We compute the volume per atom, Young's modulus and bulk modulus of 11 crystals of space group Pm-3m with PET-OMAD-S, using UPET, and collect the results in the table below.

| crystal | volume per atom (Å³) | Young's modulus (GPa) | bulk modulus (GPa) |
|---|---|---|---|
| CaMg3S4 | 18.78 | 120 | 75.10 |
| Mg4Se3S | 19.53 | 109 | 67.10 |
| Al4PN3 | 10.44 | 331 | 186.42 |
| Ca3ZnO4 | 12.64 | 188 | 119.78 |
| Sn4SbAs3 | 24.57 | 73 | 64.63 |
| Rb4BrF3 | 28.55 | 29 | 22.72 |
| BaCa3S4 | 25.32 | 85 | 54.98 |
| SrCd3O4 | 13.87 | 146 | 123.76 |
| Na4H3F | 13.36 | 56 | 28.76 |
| Sc3PbB | 19.83 | 159 | 79.86 |
| Ti4CN3 | 9.41 | 449 | 280.25 |

The Young's modulus and the bulk modulus follow a common trend: where the Young's modulus is higher, the bulk modulus is usually higher too. One exception is Ca3ZnO4: its Young's modulus is higher than that of SrCd3O4 (188 GPa against 146 GPa), yet its bulk modulus is lower (119.78 GPa against 123.76 GPa).